**Young's modulus and bulk modulus for crystals that contain iron**

The table below lists the Young's modulus and bulk modulus of 8 crystals that contain iron. All values were calculated with MEAM in LAMMPS.

```
crystal	Young's modulus (GPa)	bulk modulus (GPa)
FeCo2Ni (P4/mmm)	235.89	214.2
Fe3Ni5 (Pmm2)	193.28	177.9
FeCo9 (P-6m2)	216.95	197.7
FePd3 (Pmmn)	126.66	170.6
MnFe2Co2 (C2/m)	137.31	190.1
FeCo3 (P-3m1)	209.73	201.4
Fe2Co3Ni3 (P-4m2)	221.33	200.2
MnFeNi (I4mm)	145.70	161.4
```

The Young's modulus runs from 126.66 GPa for FePd3 up to 235.89 GPa for FeCo2Ni. There is a tendency here: a higher Young's modulus usually goes along with a higher bulk modulus. Fe3Ni5 and MnFe2Co2 go against this. With 193.28 GPa, Fe3Ni5 has the higher Young's modulus (for MnFe2Co2 it is 137.31 GPa), but the bulk modulus of Fe3Ni5, 177.9 GPa, is lower than that of MnFe2Co2, 190.1 GPa.